# Minimum direct gap and mean nearest-neighbour distance of crystals that contain barium

Using Quantum ESPRESSO with PBEsol, minimum direct gap and mean nearest-neighbour distance were calculated for 13 crystals that contain barium. The table gives the results. No calculation lies behind the mean atomic mass. It is fixed by the composition in the formula.

| crystal | minimum direct gap (eV) | mean nearest-neighbour distance (Å) | mean atomic mass (u) |
|---|---|---|---|
| BaCu4PbO4 (I-4m2) | 1.616 | 1.9618 | 66.27 |
| BaLi2O2 (I4_1/amd) | 2.757 | 1.9737 | 36.64 |
| BaTeO3 (P2_1/m) | 2.494 | 2.0601 | 62.59 |
| Ba2ZrTiO6 (Fm-3m) | 2.375 | 2.1692 | 50.97 |
| Ba2TaInO6 (Fm-3m) | 4.389 | 2.1867 | 66.64 |
| BaZrHfPbO6 (I-4) | 3.432 | 2.2085 | 71.02 |
| Ba3GaN3 (P6_3/m) | 0.458 | 2.2346 | 74.82 |
| Ba3In2O6 (I4/mmm) | 1.481 | 2.2430 | 67.06 |
| Ba2Li2CS (P-6m2) | 0.624 | 2.5871 | 55.44 |
| BaCdPF (P4/nmm) | 1.059 | 2.6533 | 74.93 |
| Ba2NF (R-3m) | 0.921 | 2.7810 | 76.92 |
| BaSe3 (P4/mbm) | 1.005 | 2.8345 | 93.56 |
| BaSrI2F2 (R-3m) | 2.599 | 2.9420 | 86.12 |

In general, mean atomic mass and mean nearest-neighbour distance go up together here, with a few departures. Compare BaCu4PbO4 with Ba2ZrTiO6. The mean atomic mass of BaCu4PbO4 is 66.27 u, that of Ba2ZrTiO6 50.97 u, and yet the mean nearest-neighbour distance of BaCu4PbO4 (1.9618 Å) is smaller than that of Ba2ZrTiO6 (2.1692 Å).